Computed minimum optical phonon frequency, maximum zone-centre phonon frequency without LO shift and longitudinal speed of sound for crystals of space group C2/m

For 7 crystals of space group C2/m, the table gives minimum optical phonon frequency, maximum zone-centre phonon frequency without LO shift and longitudinal speed of sound as calculated with PET-OMat-S in UPET 0.3.1.

```
crystal        min. optical phonon at Γ (cm⁻¹)  max. phonon at Γ, no LO shift (cm⁻¹)  longitudinal speed of sound (km/s)
Co2PbAs2H2O10                            40.77                                  3399                               4.762
CrFeB8                                  233.48                                   935                              11.226
TaNb2C3                                 120.53                                   702                               6.854
Li4BrCl3                                 84.64                                   380                               4.652
CoNi6                                   134.43                                   281                               6.030
Co2NiPt                                 115.14                                   261                               4.991
TaIr5                                   110.87                                   171                               5.113
```

With 11.226 km/s, CrFeB8 has the highest longitudinal speed of sound in the table, while Li4BrCl3 has the lowest, 4.652 km/s. As a rule, a higher longitudinal speed of sound goes with a higher minimum optical phonon frequency in this table. Compare Co2PbAs2H2O10 with Li4BrCl3: Co2PbAs2H2O10 has the higher longitudinal speed of sound, 4.762 km/s against 4.652 km/s, and still its minimum optical phonon frequency (40.77 cm⁻¹) is lower than that of Li4BrCl3 (84.64 cm⁻¹).